The following table summarises calculated Debye temperature, minimum optical phonon frequency, elastic constant C44 and longitudinal speed of sound for 11 crystals of four elements, obtained with PBEsol in VASP.

| crystal | structure | elastic Debye temperature (K) | min. optical phonon at Γ (cm⁻¹) | C44 (GPa) | longitudinal speed of sound (km/s) |
|---|---|---|---|---|---|
| MgPb2SeS2 | P-3m1 | 246.4 | 50.3 | 44.53 | 3.913 |
| LaMg2TaO6 | R-3 | 514.1 | 75.3 | 73.73 | 6.599 |
| AlGa2InP4 | P-4m2 | 402.3 | 68.1 | 57.30 | 5.971 |
| NbAlCoCu | P4mm | 468.9 | 151.7 | 128.81 | 6.162 |
| Zn3CdTe2Se2 | P3m1 | 211.4 | 27.3 | 16.98 | 3.733 |
| Mg3Zn2CdTe6 | P3m1 | 183.9 | 15.9 | 11.84 | 3.559 |
| AlGaIn2N4 | P-42m | 498.9 | 122.5 | 107.75 | 6.581 |
| MgZn8CdO10 | P3m1 | 376.5 | 31.2 | 31.23 | 5.801 |
| TaNb2CN2 | P3m1 | 668.4 | 135.9 | 184.16 | 7.636 |
| GaAu2BiO4 | P-3m1 | 225.2 | 32.7 | 19.82 | 3.828 |
| Sr2ZrPbO6 | Fm-3m | 449.9 | -188.3 | 55.91 | 6.084 |

On the whole, the elastic constant C44 follows the minimum optical phonon frequency, with crystals of higher minimum optical phonon frequency mostly showing a higher elastic constant C44. A counterexample is provided by GaAu2BiO4, whose minimum optical phonon frequency of 32.7 cm⁻¹ is higher than the -188.3 cm⁻¹ of Sr2ZrPbO6, while its elastic constant C44 of 19.82 GPa is lower than that of Sr2ZrPbO6, which is 55.91 GPa. Averaged over the 4 crystals that contain oxygen, the minimum optical phonon frequency is -12.3 cm⁻¹, compared with 81.7 cm⁻¹ for the others. Among all entries, the highest minimum optical phonon frequency is found for NbAlCoCu and the lowest minimum optical phonon frequency for Sr2ZrPbO6, with values of 151.7 cm⁻¹ and -188.3 cm⁻¹ respectively. In the table of phonon frequencies, a negative value stands for an imaginary frequency. Such a mode indicates that the structure is not stable in this form.